Calculated minimum direct gap and effective hole mass of crystals that contain titanium

The table lists the minimum direct gap and effective hole mass of 11 crystals that contain titanium, calculated with PBEsol in VASP. Structural relaxation was done separately, with PBE, prior to these calculations. The mean atomic mass is given for reference. It comes from the formula, not from the calculations.

```
crystal    structure  minimum direct gap (eV)  hole mass (mₑ)  mean atomic mass (u)
TiO2          rutile                    1.774            3.61                 26.62
ZrTi3O8         P2/m                    1.919            2.36                 30.23
Ti3Si3N8         P-6                    2.045            1.73                 24.28
Ti2Sn3O10       Cmmm                    1.534            1.72                 40.79
TiSiC2          P3m1                    0.934            1.67                 24.99
HfTiO4            Pc                    3.271            1.24                 48.39
TiCd2O4         Pbam                    1.351            1.14                 48.10
Sc4Ti3O12        R-3                    2.599            0.96                 27.13
Lu4Ti3O12        R-3                    2.615            0.87                 54.50
HfTiS4            Pc                    0.610            0.42                 59.10
TiSiPb2O6     P4/mmm                    1.483            0.42                 58.63
```

With an effective hole mass of 1.73 mₑ for Ti3Si3N8 and 1.72 mₑ for Ti2Sn3O10, the two are almost equal in effective hole mass. Their mean atomic mass, at 24.28 u and 40.79 u, is not. As a rule, the mean atomic mass is lower for the crystals whose effective hole mass is larger. One exception is ZrTi3O8 against TiSiC2: ZrTi3O8 has the larger effective hole mass (2.36 mₑ against 1.67 mₑ), yet its mean atomic mass is higher (30.23 u against 24.99 u).